### Calculated density and volume per atom of crystals that contain iron

Using SevenNet 0.13.0 at the SevenNet-l3i5 level, we obtain the density and volume per atom for 9 crystals that contain iron. The table below summarizes them. The mean atomic mass does not come from the calculations. It follows directly from the formula.

| crystal | structure | density (g/cm³) | mean atomic mass (u) | volume per atom (Å³) |
|---|---|---|---|---|
| Ce2FeIrSi2 | P-4m2 | 8.4 | 97.41 | 19.241 |
| KFe2As2 | I4/mmm | 5.0 | 60.13 | 20.036 |
| TaFePb2O6 | Fm-3m | 9.4 | 74.72 | 13.160 |
| MnAlFe2 | Heusler | 7.0 | 48.40 | 11.464 |
| Fe2Ni3Ag3 | P4mm | 9.1 | 76.42 | 13.912 |
| AlFe2B2 | Cmmm | 5.8 | 32.06 | 9.245 |
| V2FeRu | P4/mmm | 8.4 | 64.70 | 12.761 |
| Zn2Fe3Co3C2 | P4mm | 7.8 | 49.91 | 10.631 |
| V6FeNi | Pm-3 | 6.9 | 52.52 | 12.655 |

- The density spans a range from 5.0 g/cm³ for KFe2As2 to 9.4 g/cm³ for TaFePb2O6.
- A higher mean atomic mass tends to go with a higher density in this table.
- Compare KFe2As2 with MnAlFe2. The mean atomic mass of KFe2As2 is higher (60.13 u against 48.40 u), while its density is lower (5.0 g/cm³ against 7.0 g/cm³).
- What makes KFe2As2 less dense than MnAlFe2, in spite of its heavier atoms, is the volume per atom. It amounts to 20.036 Å³ for KFe2As2 and to 11.464 Å³ for MnAlFe2.